The table gives outward shift of the neighbours, gap between filled and empty levels and maximum shift of a host atom for 7 point defects in crystals that contain cadmium, calculated with PBEsol in the unnamed plane-wave code.

| crystal | crystal structure | defect | mean outward shift of neighbours (Å) | gap between filled and empty levels (eV) | max. shift of a host atom (Å) |
|---|---|---|---|---|---|
| Cd8Te3Se5 | Cm | Cd vacancy (site 7 of 8), cell of 31 atoms | -0.179 | 0.00 | 0.32 |
| ZnCdSeS | Pmm2 | Zn-on-Cd antisite, +0.75% biaxial strain in the (100) plane, cell of 32 atoms | -0.152 | 0.83 | 0.16 |
| ZnCdTeSe | Cm | Zn-on-Cd antisite (site 2 of 3), cell of 24 atoms | -0.130 | 0.13 | 0.17 |
| ZnCdHgTe3 | P3m1 | Hg-on-Te antisite (next to 3 Hg and 1 Zn), −2.4% biaxial strain in the (0001) plane, cell of 24 atoms | -0.076 | 0.41 | 1.50 |
| Na2SrCdSb2 | Pmc2_1 | Sb vacancy (next to 2 Cd, 6 Na and 1 Sr), cell of 23 atoms | -0.025 | 0.00 | 0.42 |
| CdGeAs2 | I-42d | Ge-on-As antisite, cell of 32 atoms | -0.008 | 0.00 | 0.06 |
| Cd2AsPSe6 | – | Se-on-Cd antisite (site 2 of 2), sheet, cell of 30 atoms | 0.091 | 0.69 | 0.65 |

The Se-on-Cd antisite in Cd2AsPSe6 has the largest outward shift of the neighbours in the table, at 0.091 Å, and the Cd vacancy in Cd8Te3Se5 the smallest, at -0.179 Å. The maximum shift of a host atom and the outward shift of the neighbours show no obvious connection here. Mean outward shift of the neighbours: -0.128 Å for the 3 crystals that contain tellurium, -0.024 Å for the rest.